Below are formation energy and minimum direct gap for 18 crystals of space group P3m1. All numbers come from LDA calculations run in GPAW.

| crystal | formation energy (eV/atom) | minimum direct gap (eV) |
|---|---|---|
| MgZnO2 | -2.32 | 1.8 |
| ScAl2GaN4 | -1.46 | 3.1 |
| Ca2Zn2SeS3 | -1.29 | 1.4 |
| ScGaN2 | -1.28 | 2.4 |
| AlBN2 | -1.24 | 5.3 |
| ZnBeS2 | -1.01 | 3.2 |
| MgCd2SeS2 | -0.89 | 1.0 |
| Zn3BeSeS3 | -0.89 | 2.4 |
| Al3Ga5S8 | -0.82 | 1.9 |
| MgHgSe2 | -0.72 | 0.3 |
| Cd4SeS3 | -0.65 | 0.7 |
| Al6As5P | -0.49 | 2.0 |
| CaGeBH | -0.42 | 1.7 |
| Ag2ICl | -0.41 | 0.6 |
| Al3Ga5Te8 | -0.32 | 0.8 |
| Al2GaSb2P | -0.24 | 0.2 |
| Al2BAs3 | -0.11 | 0.5 |
| InAlSb2 | -0.11 | 0.5 |

Mean formation energy: -1.38 eV/atom for the 4 crystals that contain zinc, -0.65 eV/atom for all others. The minimum direct gap mostly runs against the formation energy here, with some exceptions. ZnBeS2 and MgZnO2 go against this: ZnBeS2 has the higher formation energy (-1.01 eV/atom against -2.32 eV/atom), yet its minimum direct gap is larger, 3.2 eV against 1.8 eV.